Computed density of states near the Fermi level and maximum shift of a host atom for a set of carbon interstitials

The table lists the density of states near the Fermi level and maximum shift of a host atom of 19 carbon interstitials, calculated with PBE in the unnamed code.

```
crystal	crystal structure	defect	DOS within 0.4 eV of the Fermi level (states/eV per atom)	max. shift of a host atom (Å)
Si4GeSnC4	Cm	C interstitial, cell of 31 atoms	0.1	0.441
Co3NiSi8	I4/mmm	C interstitial, cell of 25 atoms	0.2	1.236
Ge3C	P2/m	C interstitial, cell of 33 atoms	0.2	1.615
ZrHfCN	Pmn2_1	C interstitial, cell of 33 atoms	0.3	0.349
Li2Ga4PtRh	R-3m	C interstitial, cell of 33 atoms	0.3	0.584
Zr8CN7	C2/m	C interstitial, cell of 33 atoms	0.3	0.629
ZrN	rock salt	C interstitial, cell of 55 atoms	0.3	1.430
Au3Pd	Cu3Au type	C interstitial, cell of 33 atoms	0.3	0.133
Nb2CN	Imm2	C interstitial, cell of 33 atoms	0.3	0.156
HfTa2Mo2C5	C2/m	C interstitial, cell of 31 atoms	0.4	0.348
TaWMoN3	R3	C interstitial, cell of 25 atoms	0.4	0.670
AlIr	P3m1	C interstitial, −3% biaxial strain in the (0001) plane, cell of 33 atoms	0.5	0.189
BaEuSi4	P-3m1	C interstitial, cell of 25 atoms	0.7	0.697
V5Si3	P6_3/mcm	C interstitial, cell of 33 atoms	0.8	0.062
Ta4Co2N	Fd-3m	C interstitial, cell of 29 atoms	0.9	0.091
Mn3Fe3Ge2	Amm2	C interstitial, cell of 33 atoms	0.9	0.140
TiNbMo2	C2/m	C interstitial, cell of 33 atoms	0.9	0.381
Ti	hcp	C interstitial, cell of 37 atoms	1.2	0.054
Ni3Pt	Cu3Au type	C interstitial, cell of 33 atoms	1.5	0.052
```

Where the density of states near the Fermi level is higher, the maximum shift of a host atom is mostly smaller. An exception is the C interstitial in BaEuSi4. With a higher density of states near the Fermi level than the C interstitial in Au3Pd (0.7 states/eV per atom and 0.3 states/eV per atom), it has the larger maximum shift of a host atom (0.697 Å and 0.133 Å). No crystal in the table exceeds the maximum shift of a host atom of the C interstitial in Ge3C, which is 1.615 Å. None falls below that of the C interstitial in Ni3Pt, which is 0.052 Å.